Calculated shear modulus and density of crystals that contain iridium

This table collects the calculated shear modulus and density of 13 crystals that contain iridium. UPET 0.3.1 serves for all calculations, which use PET-OMAD-S.

\begin{tabular}{lrr}
\hline
crystal & shear modulus (GPa) & density (g/cm³) \\
\hline
TiIr3 (Cu3Au type) & 182 & 18.4 \\
Al3Co2Ir (P-3m1) & 101 & 9.0 \\
Al8Cu4AgIr3 (Cm) & 38 & 8.2 \\
CuIr3 (P-6m2) & 151 & 19.6 \\
Y4Cu3Ir (Im-3m) & 39 & 7.7 \\
Ti2Zn5Ir (I4/mmm) & 43 & 9.0 \\
Al3Ir (Pmm2) & 58 & 7.9 \\
Sc3Ag2Ir (P-3m1) & 43 & 8.3 \\
Al3CoIr2 (P-3m1) & 100 & 11.4 \\
Ta2Pd5Ir5 (P2/m) & 131 & 17.5 \\
GaIr2Bi (P-6m2) & 43 & 14.7 \\
IrSbTe (P2\_13) & 76 & 11.1 \\
CuIr (CsCl type) & 58 & 16.8 \\
\hline
\end{tabular}

A higher shear modulus mostly goes with a higher density in this set. Al3Co2Ir and GaIr2Bi illustrate a departure: the shear modulus is 101 GPa for Al3Co2Ir and 43 GPa for GaIr2Bi, but the density of Al3Co2Ir (9.0 g/cm³) is lower than that of GaIr2Bi (14.7 g/cm³).